With r2SCAN in VASP 6.6.1, the maximum atomic spin moment and band gap on the k-point mesh were calculated for 8 crystals of space group I4/mmm. The results are listed in the table. Relaxation of the structures was done beforehand, with PBE+U. Gaps under 0.1 eV are given as zero. No calculation gives the mean atomic mass. It is read from the formula.

```
crystal     max. spin moment of an atom (μB)  gap on the k-point mesh (eV)  mean atomic mass (u)
NiPb2AsO6                                1.8                          0.00                  64.4
Cs2RbMn2F7                               4.6                          3.72                  49.5
K2La2V3O10                               1.0                          0.00                  39.3
Rb2KVF6                                  1.9                          1.01                  37.5
Rb2NaFe2F7                               3.7                          1.32                  36.6
K2FeAgF6                                 4.2                          1.33                  35.6
Ca2TiCrO6                                1.9                          0.00                  27.6
Na3Fe2F7                                 3.6                          1.02                  26.1
```

A tendency is seen between maximum atomic spin moment and band gap on the k-point mesh. Where the maximum atomic spin moment is larger, the band gap on the k-point mesh is mostly larger too. Of these crystals, 3 contain oxygen. Their mean band gap on the k-point mesh is 0.00 eV. For the others, it is 1.68 eV.